Lattice parameter b and lattice parameter c of crystals of space group P222

Below are the lattice parameter b and lattice parameter c of 9 crystals of space group P222. They were calculated with MACE-MPA-0. The program was MACE.

```
crystal      b (Å)  c (Å)
GaInCdS4      5.64  5.879
LiCuHgI4      6.41  6.399
KCuHgI4       6.38  8.163
HfTiNbGeO8    4.96  5.144
ZrHfTiGeO8    5.11  5.135
ScInCdSe4     5.96  6.017
CsRbY2Cd2N4   6.21  6.846
GaInCdTe4     6.29  6.438
ZrHfNbGeO8    5.11  5.108
```

Where the lattice parameter b is larger, the lattice parameter c is usually larger too. Compare LiCuHgI4 with CsRbY2Cd2N4. The lattice parameter b is larger for LiCuHgI4 (6.41 Å against 6.21 Å). The lattice parameter c is smaller for LiCuHgI4 (6.399 Å against 6.846 Å). This runs against the tendency.